This table gives calculated values of the surface energy, mean nearest-neighbour distance and work function for 7 films with (100) faces, with every calculation done in GPAW at the PBE level.

```
crystal         crystal structure    film  surface energy (J/m²)  mean nearest-neighbour distance (Å)  work function (eV)
NiSi(100)                    Pnma   7.8 Å                    2.1                               2.2863                4.82
WMoSi2Ge2(100)               C2/m   8.1 Å                    1.8                               2.5977                4.46
SiSn(100)                   I-4m2  10.7 Å                    0.6                               2.7454                4.29
TaAs(100)                  I4_1md   5.2 Å                    2.3                               2.5822                4.65
Rb2PtS2(100)                 Immm   5.5 Å                    0.8                               2.6848                3.27
ZnAl4Pd(100)                 I422   9.3 Å                    1.0                               2.5409                4.05
VWSi4(100)                   C2/m   3.9 Å                    2.2                               2.4902                4.40
```

Of all the crystals in the table, NiSi(100) has the largest work function at 4.82 eV, while Rb2PtS2(100) has the smallest work function at 3.27 eV. In most cases, the crystals with a higher surface energy are also the ones whose work function is larger, so the two properties tend to rise together. TaAs(100) does not follow this trend, however: its surface energy is higher than that of NiSi(100) (2.3 J/m² against 2.1 J/m²), yet its work function, 4.65 eV, is smaller than the 4.82 eV of NiSi(100). If the table is split into the 4 crystals that contain silicon and the others, the mean work function is 4.49 eV for the first group and 3.99 eV for the second.